What you see in the table are the maximum shift of a host atom and defect formation energy of 16 point defects in crystals that contain nitrogen, calculated with PET-OMat-S using UPET.

```
crystal,crystal structure,defect,max. shift of a host atom (Å),defect formation energy (eV)
Si2GeN4,Imma,"Si vacancy (6-fold site), cell of 27 atoms",0.233,8.460
Sc2AlIn2N5,R3m,"Al-on-In antisite (site 1 of 2), cell of 40 atoms",0.155,-2.272
TiCrN2,P4/mmm,"N vacancy (next to 2 Cr and 4 Ti), cell of 31 atoms",0.080,1.779
Al2InN3,P3m1,"N vacancy (site 3 of 6), cell of 35 atoms",0.164,0.195
Si3Ge3N8,R3,"N vacancy (next to 3 Ge), cell of 27 atoms",0.112,2.042
B2AsN,P-4m2,"As-on-N antisite, cell of 32 atoms",0.375,0.142
YSc2Al2InN6,P1,"Y-on-Sc antisite (site 2 of 2), cell of 36 atoms",0.150,0.408
YMo4N5,P4/mmm,"N vacancy (4-fold site), cell of 29 atoms",0.152,1.660
AlGaAsN,P3m1,"Li interstitial, cell of 33 atoms",0.150,-0.242
HfTi2CN2,I4/mmm,"Ti-on-Hf antisite, cell of 30 atoms",0.051,-0.004
B2PN,P3m1,"N-on-P antisite, cell of 36 atoms",0.225,-1.757
ZrN,rock salt,"C interstitial, cell of 55 atoms",1.413,4.092
B5AsP2N2,Cm,"B vacancy (site 2 of 5), cell of 39 atoms",0.239,0.738
ScInN2,P4/mmm,"N vacancy (next to 2 In and 4 Sc), cell of 31 atoms",0.263,2.316
GaAlN2,R3m,"Ga-on-Al antisite, cell of 28 atoms",0.057,1.839
GaIn3N4,P-43m,"In-on-Ga antisite, cell of 32 atoms",0.168,0.971
```

The maximum shift of a host atom is largest for the C interstitial in ZrN (1.413 Å) and smallest for the Ti-on-Hf antisite in HfTi2CN2 (0.051 Å). If you look for a relation between the defect formation energy and the maximum shift of a host atom here, you won't find a clear one. The defects are neutral, and their energies are for atoms exchanged with the pure elements.